# Crystals that contain scandium: calculated mean nearest-neighbour distance, density and density of states near the Fermi level

The table below lists mean nearest-neighbour distance, density and density of states near the Fermi level for 9 crystals that contain scandium. All values were calculated with r2SCAN+SOC in the unnamed code.

| crystal | mean nearest-neighbour distance (Å) | density (g/cm³) | DOS within 0.2 eV of the Fermi level (states/eV per atom) |
|---|---|---|---|
| Sc2GaC (P6_3/mmc) | 2.474 | 4.1 | 0.57 |
| ScSi2 (Cmcm) | 2.572 | 3.3 | 0.35 |
| Sc2AlSi2 (Immm) | 2.576 | 3.3 | 0.47 |
| ScP (rock salt) | 2.659 | 3.4 | 0.10 |
| ScZn2Ru (Heusler) | 2.698 | 7.6 | 0.97 |
| La3ScO (Pm-3m) | 2.776 | 5.9 | 0.91 |
| ScCd2Ru (Heusler) | 2.869 | 8.5 | 1.07 |
| LiScAuSn (F-43m) | 2.880 | 8.3 | 0.50 |
| ScTe (rock salt) | 2.943 | 5.6 | 0.75 |

Among these crystals, ScCd2Ru has the highest density of states near the Fermi level (1.07 states/eV per atom) and ScP the lowest (0.10 states/eV per atom). As a general tendency, the density of states near the Fermi level is higher in crystals whose density is higher. The trend does not hold for LiScAuSn and La3ScO. Although LiScAuSn has the higher density (8.3 g/cm³ versus 5.9 g/cm³), its density of states near the Fermi level of 0.50 states/eV per atom is lower than the 0.91 states/eV per atom of La3ScO.